Calculated densities of states near the Fermi level for crystals of space group P4/mbm

We consider 6 crystals of space group P4/mbm. Their densities of states near the Fermi level were computed in Quantum ESPRESSO 7.5 at the LDA level and are listed below. Each structure had first been relaxed with a different method, r2SCAN. The mean atomic mass depends only on the formula. It is therefore not an outcome of the calculations.

\begin{tabular}{lrr}
\hline
crystal & mean atomic mass (u) & DOS within 0.2 eV of the Fermi level (states/eV per atom) \\
\hline
Al2Mo3 & 68.36 & 0.84 \\
La2InNi2 & 102.01 & 0.69 \\
Mo3C2 & 62.37 & 0.65 \\
Mo3B2 & 61.89 & 0.50 \\
V3B2 & 34.89 & 0.37 \\
Sc2AlSi2 & 34.61 & 0.33 \\
\hline
\end{tabular}

The density of states near the Fermi level reaches its maximum for Al2Mo3 and its minimum for Sc2AlSi2. The two values are 0.84 states/eV per atom and 0.33 states/eV per atom. On the whole, the mean atomic mass is higher where the density of states near the Fermi level is higher. This is a tendency, not a law. Not every pair follows this. Al2Mo3 has a density of states near the Fermi level of 0.84 states/eV per atom, and La2InNi2 one of 0.69 states/eV per atom. The mean atomic mass of Al2Mo3 is lower, however, at 68.36 u compared with 102.01 u.